For this entry we calculated the volume per atom and minimum direct gap of 10 crystals of space group Fmm2, using PBEsol as implemented in GPAW 26.7.0. The mean atomic mass column is taken from the formula, not from any of the runs.

| crystal | volume per atom (Å³) | mean atomic mass (u) | minimum direct gap (eV) |
|---|---|---|---|
| Ga2Tl2Te3Se | 28.407 | 126 | 0.18 |
| Cs2Tl2Br3Cl3 | 35.803 | 102 | 1.10 |
| Cs2In2Br3Cl3 | 34.345 | 84 | 1.48 |
| Cs2Ga2Br3Cl3 | 29.971 | 75 | 1.54 |
| Rb2Ti2Au2PN3 | 23.683 | 73 | 0.87 |
| Al2Ga2SbAs3 | 24.361 | 67 | 0.68 |
| Na3As2PI2 | 31.860 | 63 | 1.13 |
| Rb2Ti2Ag2PN3 | 20.356 | 56 | 0.55 |
| Si3SnO8 | 20.229 | 28 | 3.51 |
| ZrSi3O8 | 20.765 | 25 | 5.00 |

Of all the entries, Cs2Tl2Br3Cl3 has the largest volume per atom, at 35.803 Å³, and Si3SnO8 has the smallest, at 20.229 Å³. There is a rough trend in the table: a higher mean atomic mass mostly comes with a larger volume per atom. Take Ga2Tl2Te3Se (mean atomic mass 126 u, volume per atom 28.407 Å³) and Cs2In2Br3Cl3 (mean atomic mass 84 u, volume per atom 34.345 Å³). The first has the higher mean atomic mass, but its volume per atom is smaller, which goes against the trend. We see the same kind of break with Rb2Ti2Au2PN3 and Na3As2PI2 too. For mean atomic mass, Rb2Ti2Au2PN3 has 73 u and Na3As2PI2 has 63 u, so the mean atomic mass of Rb2Ti2Au2PN3 is higher. For volume per atom, however, Rb2Ti2Au2PN3 has 23.683 Å³ and Na3As2PI2 has 31.860 Å³, which means the volume per atom of Rb2Ti2Au2PN3 is smaller. Each step down the group in Cs2Ga2Br3Cl3 29.971 Å³, Cs2In2Br3Cl3 34.345 Å³, Cs2Tl2Br3Cl3 35.803 Å³ brings a higher value of the volume per atom. The mean volume per atom is 33.373 Å³ among the 3 crystals that contain chlorine and 24.237 Å³ among the rest.

A calculation like this cannot show whether each crystal can be made, and a few of them are known only on paper.